# Calculated distance to the site's neighbours, change in volume per atom and maximum gap near the Fermi level of gallium-doped crystals that contain tin

Listed are 13 gallium-doped crystals that contain tin together with their distance to the site's neighbours, change in volume per atom and maximum gap near the Fermi level. The numbers come from calculations with PBEsol, run in the unnamed code.

\begin{tabular}{lrrrrr}
\hline
crystal & crystal structure & defect & mean distance to neighbours (Å) & change in volume (\%) & max. gap near the Fermi level (eV) \\
\hline
Mg2SnSe3 & Immm & Ga-doped, cell of 30 atoms & 2.82 & -2.11 & 0.365 \\
Si3Ge5Sn2 & C2 & Ga-doped, cell of 30 atoms & 2.44 & 0.55 & 0.358 \\
Si5Ge6Sn & C2 & Ga-doped, cell of 48 atoms & 2.43 & -0.93 & 0.341 \\
MgSnAsP & I2\_12\_12\_1 & Ga-doped, cell of 32 atoms & 2.42 & -1.41 & 0.940 \\
CdSnP2 & I-42d & Ga-doped, cell of 40 atoms & 2.37 & -1.32 & 0.434 \\
Rb2SnCl6 & Fm-3m & Ga-doped, cell of 36 atoms & 2.36 & -1.92 & 2.400 \\
Cd2SnO4 & Pbam & Ga-doped, cell of 28 atoms & 2.12 & -0.92 & 0.262 \\
Sr4SnO6 & R-3c & Ga-doped, cell of 44 atoms & 2.06 & -1.26 & 3.118 \\
CaSnO3 & R-3 & Ga-doped, cell of 40 atoms & 2.03 & -1.09 & 3.068 \\
Ge2SnO6 & C2/c & Ga-doped, cell of 36 atoms & 2.00 & -0.93 & 2.486 \\
Sr2SnO4 & Cmce & Ga-doped, cell of 28 atoms & 1.99 & -1.99 & 3.082 \\
Zn3Al2SnO8 & Cm & Ga-doped, cell of 28 atoms & 1.93 & 1.14 & 1.553 \\
ZnSnF6 & R-3 & Ga-doped, cell of 32 atoms & 1.91 & -3.87 & 3.830 \\
\hline
\end{tabular}

Looking down the table, you will see that a smaller maximum gap near the Fermi level mostly comes with a larger distance to the site's neighbours, although not in every case. Ga-doped Sr4SnO6 runs against this trend. Its distance to the site's neighbours is larger than that of Ga-doped Zn3Al2SnO8 (2.06 Å against 1.93 Å), yet its maximum gap near the Fermi level is larger (3.118 eV against 1.553 eV). A similar distance to the site's neighbours does not guarantee a similar maximum gap near the Fermi level. Compare Ga-doped CdSnP2 (2.37 Å, 0.434 eV) with Ga-doped Rb2SnCl6 (2.36 Å, 2.400 eV). At 3.830 eV, Ga-doped ZnSnF6 tops the table in maximum gap near the Fermi level, while Ga-doped Cd2SnO4 sits at the bottom with 0.262 eV.